## Table of lattice parameter c, effective electron mass and band gap for crystals of space group C2/m that contain oxygen

r2SCAN+rVV10 calculations in VASP supplied the lattice parameter c, effective electron mass and band gap of the 6 crystals of space group C2/m that contain oxygen in the following table. Only the mean atomic mass is not a computed value. It is given by the formula of each crystal.

| crystal | mean atomic mass (u) | c (Å) | electron mass (mₑ) | band gap (eV) |
|---|---|---|---|---|
| GeSnO3 | 48 | 7.451 | 0.3 | 0.77 |
| Pb2OF2 | 94 | 5.424 | 0.6 | 3.11 |
| Sn2OF2 | 58 | 5.031 | 0.8 | 2.56 |
| PdGeO3 | 45 | 6.554 | 1.3 | 0.84 |
| Ge2OF2 | 40 | 4.755 | 1.3 | 3.42 |
| PdAs6H12O4 | 27 | 6.171 | 1.3 | 1.21 |

Sorting the table by band gap shows the lattice parameter c decreasing for the most part. Pb2OF2 and Sn2OF2 do not fit the pattern. With 3.11 eV, Pb2OF2 has a larger band gap than Sn2OF2 with 2.56 eV, yet the lattice parameter c of Pb2OF2 (5.424 Å) is larger than that of Sn2OF2 (5.031 Å). Of the crystals in the table, GeSnO3 has the largest lattice parameter c, at 7.451 Å, and Ge2OF2 the smallest, at 4.755 Å.